Calculations with PBEsol in Quantum ESPRESSO 7.5 give the formation energies of the 18 crystals that contain indium collected in the table. The mean atomic mass is not a result of the calculations. It follows directly from the chemical formula.

| crystal | structure | formation energy (eV/atom) | mean atomic mass (u) |
|---|---|---|---|
| GaInSbN | P4/mmm | 0.619 | 80.1 |
| Mn3In2Re3C2 | P-4m2 | 0.187 | 97.7 |
| GaIn2Sb3 | Cmcm | 0.116 | 110.8 |
| In4CuAg | I422 | -0.020 | 105.1 |
| InAgAu4 | P-6m2 | -0.060 | 168.4 |
| GaIn2Sb3 | P3m1 | -0.073 | 110.8 |
| AlIn3AsN3 | P3m1 | -0.158 | 61.0 |
| Al4In2As5P | P3m1 | -0.178 | 61.9 |
| GaIn6As7 | R3m | -0.201 | 91.6 |
| AlIn2As2P | Pm | -0.270 | 72.9 |
| GaInHgSe4 | Aem2 | -0.442 | 100.1 |
| ScAlGaIn3N6 | Cm | -0.602 | 47.5 |
| AlGaInN3 | Cmc2_1 | -0.680 | 42.3 |
| Y2ScAl2In3N8 | Pm | -0.891 | 45.8 |
| GaIn3Cu4O8 | P2/m | -1.209 | 49.8 |
| YSc3InN5 | I4mm | -1.542 | 40.9 |
| Sc4InN5 | I4/mmm | -1.630 | 36.5 |
| YSc6InN8 | C2/m | -1.747 | 36.6 |

- Crystals with a higher formation energy mostly have a higher mean atomic mass as well.
- The tendency has exceptions. One is GaInSbN, which has a higher formation energy than GaIn2Sb3 (P3m1) (0.619 eV/atom against -0.073 eV/atom) but a mean atomic mass of 80.1 u, lower than the 110.8 u of GaIn2Sb3 (P3m1).
- Another counter-example is provided by AlIn3AsN3 and GaInHgSe4. Of the two, AlIn3AsN3 has the higher formation energy (-0.158 eV/atom against -0.442 eV/atom), but its mean atomic mass (61.0 u) is lower than that of GaInHgSe4 (100.1 u).
- Looking down the column for formation energy, we find the highest value for GaInSbN (0.619 eV/atom) and the lowest for YSc6InN8 (-1.747 eV/atom).
- If we separate the 5 crystals that contain scandium from the rest, we find a mean formation energy of -1.282 eV/atom for them and of -0.182 eV/atom for the others.